**Product of resistivity and mean free path and density of states near the Fermi level of crystals of space group P4/mmm that contain ruthenium**

For 8 crystals of space group P4/mmm that contain ruthenium, the product of resistivity and mean free path and density of states near the Fermi level were calculated with r2SCAN in the unnamed code and are given in the table. The crystal structures were relaxed with PBEsol before these calculations.

```json
[
  {"crystal": "NbAlRu2", "resistivity × mean free path (×10⁻¹⁶ Ω m²)": 20.4, "DOS within 0.2 eV of the Fermi level (states/eV per atom)": 0.268},
  {"crystal": "Ti2NbRu3", "resistivity × mean free path (×10⁻¹⁶ Ω m²)": 14.9, "DOS within 0.2 eV of the Fermi level (states/eV per atom)": 0.479},
  {"crystal": "CoRuSi2", "resistivity × mean free path (×10⁻¹⁶ Ω m²)": 13.0, "DOS within 0.2 eV of the Fermi level (states/eV per atom)": 0.423},
  {"crystal": "Ta2NbRu3", "resistivity × mean free path (×10⁻¹⁶ Ω m²)": 10.9, "DOS within 0.2 eV of the Fermi level (states/eV per atom)": 0.676},
  {"crystal": "Ti2Ru3W", "resistivity × mean free path (×10⁻¹⁶ Ω m²)": 10.7, "DOS within 0.2 eV of the Fermi level (states/eV per atom)": 0.564},
  {"crystal": "TiNbRu2", "resistivity × mean free path (×10⁻¹⁶ Ω m²)": 10.4, "DOS within 0.2 eV of the Fermi level (states/eV per atom)": 0.681},
  {"crystal": "TiTaRu2", "resistivity × mean free path (×10⁻¹⁶ Ω m²)": 10.3, "DOS within 0.2 eV of the Fermi level (states/eV per atom)": 0.702},
  {"crystal": "TaNbRu2", "resistivity × mean free path (×10⁻¹⁶ Ω m²)": 8.0, "DOS within 0.2 eV of the Fermi level (states/eV per atom)": 0.782}
]
```

A tendency is seen for the product of resistivity and mean free path to be smaller in crystals whose density of states near the Fermi level is higher. Ti2NbRu3 does not follow this tendency. Compared with CoRuSi2, it has the higher density of states near the Fermi level (0.479 states/eV per atom against 0.423 states/eV per atom), but the larger product of resistivity and mean free path (14.9 ×10⁻¹⁶ Ω m² against 13.0 ×10⁻¹⁶ Ω m²). The 3 crystals that contain tantalum have a mean product of resistivity and mean free path of 9.7 ×10⁻¹⁶ Ω m², the others one of 13.9 ×10⁻¹⁶ Ω m². The product of resistivity and mean free path ranges from 8.0 ×10⁻¹⁶ Ω m² for TaNbRu2 to 20.4 ×10⁻¹⁶ Ω m² for NbAlRu2.